Computed values of effective electron mass, formation energy and band gap for crystals of space group Pmm2 that contain sulfur

I used GPAW 26.7.0 with r2SCAN to calculate the effective electron mass, formation energy and band gap of 18 crystals of space group Pmm2 that contain sulfur. The table collects the results.

<table>
<tr><th>crystal</th><th>electron mass (mₑ)</th><th>formation energy (eV/atom)</th><th>band gap (eV)</th></tr>
<tr><td>ScCuSeS</td><td>1.0</td><td>−1.26</td><td>1.357</td></tr>
<tr><td>CdPbSeS</td><td>0.4</td><td>−0.57</td><td>1.122</td></tr>
<tr><td>MgPbSeS</td><td>0.4</td><td>−0.95</td><td>0.893</td></tr>
<tr><td>Rb2Li2SeS</td><td>0.3</td><td>−1.39</td><td>3.111</td></tr>
<tr><td>Be3HgSe2S2</td><td>0.3</td><td>−0.81</td><td>1.871</td></tr>
<tr><td>NaAlTeS</td><td>0.3</td><td>−1.02</td><td>0.661</td></tr>
<tr><td>HgPbSeS</td><td>0.3</td><td>−0.32</td><td>0.559</td></tr>
<tr><td>Mg3ZnSeS3</td><td>0.2</td><td>−1.43</td><td>3.294</td></tr>
<tr><td>Mg2Zn2SeS3</td><td>0.2</td><td>−1.27</td><td>2.799</td></tr>
<tr><td>AlCuSeS</td><td>0.2</td><td>−0.85</td><td>1.519</td></tr>
<tr><td>AlAgTeS</td><td>0.2</td><td>−0.39</td><td>0.298</td></tr>
<tr><td>Mg2Cd2Te2SeS</td><td>0.2</td><td>−0.96</td><td>1.636</td></tr>
<tr><td>Zn4SeS3</td><td>0.2</td><td>−0.96</td><td>2.352</td></tr>
<tr><td>MgCdHg2S4</td><td>0.1</td><td>−0.75</td><td>1.104</td></tr>
<tr><td>Zn4TeSe2S</td><td>0.1</td><td>−0.80</td><td>1.506</td></tr>
<tr><td>Zn2Cd2TeSe2S</td><td>0.1</td><td>−0.73</td><td>1.106</td></tr>
<tr><td>GaCuSeS</td><td>0.1</td><td>−0.63</td><td>0.495</td></tr>
<tr><td>Cd4TeSe2S</td><td>0.1</td><td>−0.71</td><td>0.818</td></tr>
</table>

The formation energy and the band gap tend to move in opposite directions, with some exceptions. The tendency does not hold for Zn4TeSe2S and NaAlTeS. The formation energy of Zn4TeSe2S is higher (−0.80 eV/atom against −1.02 eV/atom), but its band gap (1.506 eV) is larger than that of NaAlTeS (0.661 eV). The formation energy ranges from −1.43 eV/atom for Mg3ZnSeS3 to −0.32 eV/atom for HgPbSeS.